**Table: gap between filled and empty levels and maximum atomic spin moment of point defects in crystals that contain tantalum**

This table holds gap between filled and empty levels and maximum atomic spin moment of 8 point defects in crystals that contain tantalum, each computed with PBE using CP2K 2026.2.

| crystal | crystal structure | defect | gap between filled and empty levels (eV) | max. spin moment of an atom (μB) |
|---|---|---|---|---|
| LuTaO4 | P2/c | Zr-doped, cell of 24 atoms | 0.000 | 0.17 |
| YTaO4 | P2/c | Hf-doped, cell of 24 atoms | 0.000 | 0.25 |
| NaLiTaNbO6 | C2 | Na interstitial, cell of 31 atoms | 0.000 | 0.40 |
| KLiTa2O6 | Pmm2 | Ta vacancy, cell of 29 atoms | 0.549 | 0.53 |
| Li2TaNbO6 | Amm2 | W-doped, cell of 40 atoms | 0.493 | 0.78 |
| Y2TaNbO8 | C2 | 12.5% N | 0.576 | 0.79 |
| LaTaO4 | Cmc2_1 | 12.5% N | 0.542 | 0.84 |
| LaYTa2O8 | P2 | N-doped, cell of 24 atoms | 0.631 | 0.85 |

In most cases a larger maximum atomic spin moment comes with a larger gap between filled and empty levels. W-doped Li2TaNbO6 and the Ta vacancy in KLiTa2O6 run against this: W-doped Li2TaNbO6 has the larger maximum atomic spin moment (0.78 μB against 0.53 μB), yet its gap between filled and empty levels is smaller, 0.493 eV against 0.549 eV.